Work function and density of states near the Fermi level for a set of films that contain nitrogen

Calculations with optB86b-vdW in VASP were carried out for 14 films that contain nitrogen. The table gives the resulting work function and density of states near the Fermi level. Structural relaxation was carried out separately, with PBEsol, before the present calculations.

| crystal | crystal structure | film | work function (eV) | DOS within 0.2 eV of the Fermi level (states/eV per atom) |
|---|---|---|---|---|
| InN(110) | rock salt | 11.5 Å | 4.650 | 0.18 |
| HfTi2CN2(010) | Imm2 | 8.7 Å | 3.202 | 0.29 |
| Zr2HfN3(001) | Immm | 9.6 Å | 3.114 | 0.39 |
| Ti2CrN3(010) | Immm | 8.3 Å | 3.601 | 0.39 |
| TaMoN2(10-10) | P-3m1 | 9.9 Å | 4.459 | 0.41 |
| Ba2N(11-20) | R-3m | 9.8 Å | 2.392 | 0.44 |
| WN(11-20) | WC type | 10.0 Å | 4.690 | 0.45 |
| Nb3V2N5(11-20) | – | 7 Å, V at the surface | 4.313 | 0.47 |
| TaN(11-20) | WC type | 8.8 Å | 4.659 | 0.51 |
| NbN(11-20) | – | 7 Å, Nb at the surface | 4.295 | 0.55 |
| Ti2N(001) | I4_1/amd | 6.6 Å | 3.738 | 0.69 |
| Ta2N(110) | I4_1/amd | 6.2 Å | 3.924 | 0.84 |
| Zr4CN(010) | Cmmm | 7.7 Å | 3.381 | 0.84 |
| Na3N2O4(010) | – | 8 Å, N at the surface | 4.251 | 1.04 |

The table does not suggest any clear connection between the work function and the density of states near the Fermi level. NbN(11-20) and Na3N2O4(010) have nearly the same work function (4.295 eV and 4.251 eV) but clearly different values of the density of states near the Fermi level (0.55 states/eV per atom and 1.04 states/eV per atom). The density of states near the Fermi level ranges from 0.18 states/eV per atom for InN(110) to 1.04 states/eV per atom for Na3N2O4(010).